Comparison of Fermi velocity and maximum zone-centre phonon frequency without LO shift across crystals of the CsCl type

Each row gives the calculated Fermi velocity and maximum zone-centre phonon frequency without LO shift for one of 8 crystals of the CsCl type. The calculations used rev-vdW-DF2, run in VASP 6.6.1.

\begin{tabular}{lrr}
\hline
crystal & mean Fermi velocity (×10⁵ m/s) & max. phonon at Γ, no LO shift (cm⁻¹) \\
\hline
ZnAu & 14.6 & 134.69 \\
MgAg & 13.3 & 202.67 \\
NbW & 8.2 & 232.63 \\
WMo & 6.3 & 183.13 \\
CuW & 4.0 & 201.47 \\
LuMg & 3.7 & 223.85 \\
MgSc & 3.1 & 262.25 \\
FePd & 2.7 & 172.98 \\
\hline
\end{tabular}

Knowing the maximum zone-centre phonon frequency without LO shift of a crystal in this table says little about its Fermi velocity. The maximum zone-centre phonon frequency without LO shift ranges from 134.69 cm⁻¹ for ZnAu to 262.25 cm⁻¹ for MgSc. The maximum zone-centre phonon frequency without LO shift hardly separates MgAg (202.67 cm⁻¹) from CuW (201.47 cm⁻¹). Their Fermi velocities, 13.3 ×10⁵ m/s and 4.0 ×10⁵ m/s, differ distinctly. For the 3 entries that contain magnesium, the mean maximum zone-centre phonon frequency without LO shift comes to 229.59 cm⁻¹. For the rest it is 184.98 cm⁻¹.